**Lattice parameter a and Poisson's ratio of crystals with the wurtzite structure**

Calculations with PET-OMAD-S+D3(BJ), run in UPET, supply the lattice parameter a and Poisson's ratio of the 13 crystals with the wurtzite structure in the table. The mean atomic mass does not come from the calculations but follows directly from the formula.

| crystal | a (Å) | Poisson's ratio | mean atomic mass (u) |
|---|---|---|---|
| AlN | 3.10 | 0.2544 | 20.49 |
| ZnO | 3.21 | 0.3872 | 40.69 |
| InN | 3.52 | 0.3436 | 64.41 |
| AlP | 3.83 | 0.2973 | 28.98 |
| AlAs | 3.97 | 0.2934 | 50.95 |
| LiBr | 4.06 | 0.4028 | 43.42 |
| CdS | 4.08 | 0.3923 | 72.23 |
| InP | 4.11 | 0.3105 | 72.90 |
| InAs | 4.25 | 0.3207 | 94.87 |
| CdSe | 4.25 | 0.3927 | 95.69 |
| AlSb | 4.29 | 0.2842 | 74.37 |
| CdTe | 4.52 | 0.3725 | 120.00 |
| InSb | 4.54 | 0.3122 | 118.29 |

At the top of the range in Poisson's ratio stands LiBr with 0.4028. At the bottom stands AlN with 0.2544. We find no clear connection between the mean atomic mass and the Poisson's ratio among these crystals. For CdS the mean atomic mass is 72.23 u and for InP it is 72.90 u, almost the same, but the Poisson's ratio reaches 0.3923 and 0.3105 respectively.